Each row of the table is one of 12 crystals of space group Pm that contain phosphorus. The columns hold bulk modulus and volume per atom, and these were computed in UPET with PET-MAD-S 1.6.

| crystal | bulk modulus (GPa) | volume per atom (Å³) |
|---|---|---|
| AlGa5As3P2N | 78.8 | 19.8 |
| In4SbAs2P | 54.2 | 29.2 |
| NaLaZn2Cd2P4 | 58.6 | 21.5 |
| LuSbPNF2 | 60.0 | 18.0 |
| GaIn5Sb3P3 | 53.2 | 29.1 |
| Ga5Sb2AsP2 | 61.5 | 24.0 |
| Al6Sb3As2P | 59.5 | 25.6 |
| AlGa7SbAs5P2 | 65.2 | 22.9 |
| Al5InAs5P | 67.1 | 23.4 |
| Ga6Sb3As2P | 57.4 | 25.3 |
| Cd4AsPCl2 | 32.7 | 28.5 |
| AlInSbP | 57.3 | 27.3 |

The highest bulk modulus in this set belongs to AlGa5As3P2N, and the lowest bulk modulus belongs to Cd4AsPCl2. Their values are 78.8 GPa and 32.7 GPa. On the whole, a larger volume per atom goes with a lower bulk modulus in this table. A few crystals may not follow this. Ga5Sb2AsP2 and NaLaZn2Cd2P4 go against this tendency. Ga5Sb2AsP2 has the larger volume per atom of the two (24.0 Å³ and 21.5 Å³), but its bulk modulus of 61.5 GPa is higher than that of NaLaZn2Cd2P4, which is 58.6 GPa. Of the crystals in the table, 5 contain aluminium. These have a mean bulk modulus of 65.6 GPa. The other crystals have a mean of 53.9 GPa.

Calculations of this kind do not show whether all of these crystals can be made. Some of them exist only on paper.